# Table of shear modulus and elastic constant C33 for crystals that contain tin

Calculated values of shear modulus and elastic constant C33 for 9 crystals that contain tin follow. Method: MACE-MPA-0. Program: MACE. The mean atomic mass is not calculated but follows from the formula.

| crystal | structure | mean atomic mass (u) | shear modulus (GPa) | C33 (GPa) |
|---|---|---|---|---|
| NiCuSn | I4mm | 80 | 35.0 | 244.76 |
| MnAg2SnS4 | I-42m | 65 | 13.1 | 59.39 |
| SiSn3O8 | R-3 | 43 | 113.6 | 440.34 |
| CuAu3Sn4 | P-3m1 | 141 | 16.9 | 114.81 |
| ZrSiGeSnO8 | I-4 | 37 | 53.4 | 222.09 |
| KSn2BiO6 | P4/mmm | 58 | 74.1 | 289.88 |
| AgAuPd2Sn | P3m1 | 127 | 22.6 | 155.56 |
| Na2InSn | P6_3/mmc | 70 | 3.9 | 25.44 |
| BaSrHfSnO6 | P4_2/mmc | 62 | 89.9 | 276.81 |

- A higher shear modulus tends to go with a higher elastic constant C33.
- Against this, ZrSiGeSnO8 has a higher shear modulus than NiCuSn (53.4 GPa against 35.0 GPa) but a lower elastic constant C33 (222.09 GPa against 244.76 GPa).
- The 4 crystals that contain oxygen have a mean elastic constant C33 of 307.28 GPa, the others one of 119.99 GPa.